This table covers 20 crystals of space group C2/m that contain vanadium. For each crystal it gives the density of states near the Fermi level and formation energy. The values come from calculations with PBEsol, run in VASP 6.6.1.

```
crystal    DOS within 0.2 eV of the Fermi level (states/eV per atom)  formation energy (eV/atom)
Ti2VCrC4                                                        0.46                     -0.5852
VReSi4                                                          0.15                     -0.5447
TaV2WC4                                                         0.44                     -0.3842
TiTaV2C4                                                        0.44                     -0.6651
TaV2MoC4                                                        0.45                     -0.4012
ZrVNi4                                                          0.61                     -0.2953
V2SeS                                                           0.99                     -0.8266
VCr2As2I2                                                       0.40                     -0.0208
V2FeO6                                                          0.48                     -2.1001
Ti2TaVC4                                                        0.37                     -0.7771
Hf2V2CN3                                                        0.50                     -1.3248
Ta2Nb2VN5                                                       0.47                     -1.1630
Li2VFeS4                                                        0.69                     -0.9596
V2TeSe                                                          1.06                     -0.3328
NbVNi6                                                          0.53                     -0.2905
Nb5V2                                                           1.53                      0.0546
Zr2NbV2Re                                                       1.12                     -0.1758
VWSi4                                                           0.33                     -0.4974
Ti2NbVN4                                                        0.48                     -1.5827
Li2VCoS4                                                        0.41                     -0.9614
```

Sorting these crystals by formation energy gives no clear pattern in the density of states near the Fermi level. Nb5V2 has the highest formation energy in the table, at 0.0546 eV/atom. V2FeO6 has the lowest, at -2.1001 eV/atom. The 3 crystals that contain nitrogen have a mean formation energy of -1.3568 eV/atom. The remaining crystals have a mean of -0.5743 eV/atom.